### Table of distance to the site's neighbours and gap between filled and empty levels for molybdenum-doped crystals

The distance to the site's neighbours and gap between filled and empty levels below were calculated for 16 molybdenum-doped crystals with r2SCAN+rVV10, using the unnamed code.

```
crystal     crystal structure                      defect  mean distance to neighbours (Å)  gap between filled and empty levels (eV)
WS2                       R3m  Mo-doped, cell of 48 atoms                            2.409                                       1.1
GaCuSe2                 I-42d  Mo-doped, cell of 32 atoms                            2.428                                       0.0
Sb2S3                    Pnma  Mo-doped, cell of 40 atoms                            2.484                                       0.8
KLi4NbO5                  P-1  Mo-doped, cell of 44 atoms                            1.936                                       1.0
Cu2ZnSnSe4                I-4  Mo-doped, cell of 32 atoms                            2.450                                       0.3
Cu2ZnSnS4                 I-4  Mo-doped, cell of 40 atoms                            2.319                                       0.6
Y3TaO7                   Cmcm  Mo-doped, cell of 44 atoms                            1.963                                       0.7
GeBi2Te4                 R-3m  Mo-doped, cell of 28 atoms                            2.868                                       0.6
SnS2                   P6_3mc  Mo-doped, cell of 24 atoms                            2.472                                       0.1
InCuSe2                 I-42d  Mo-doped, cell of 32 atoms                            2.456                                       0.0
CdSe                 wurtzite  Mo-doped, cell of 36 atoms                            2.482                                       0.0
ZnTe              zinc blende  Mo-doped, cell of 32 atoms                            2.638                                       0.8
InSe                    P-6m2  Mo-doped, cell of 32 atoms                            2.556                                       0.0
ZnS               zinc blende  Mo-doped, cell of 32 atoms                            2.344                                       0.8
CdSiP2                  I-42d  Mo-doped, cell of 40 atoms                            2.360                                       0.8
ZnO                  wurtzite  Mo-doped, cell of 36 atoms                            1.965                                       0.0
```

Across these crystals, gap between filled and empty levels and distance to the site's neighbours do not follow each other in any clear way. The largest distance to the site's neighbours belongs to Mo-doped GeBi2Te4 at 2.868 Å, the smallest distance to the site's neighbours to Mo-doped KLi4NbO5 at 1.936 Å. The distance to the site's neighbours averages 1.955 Å among the 3 crystals that contain oxygen and 2.482 Å among the rest.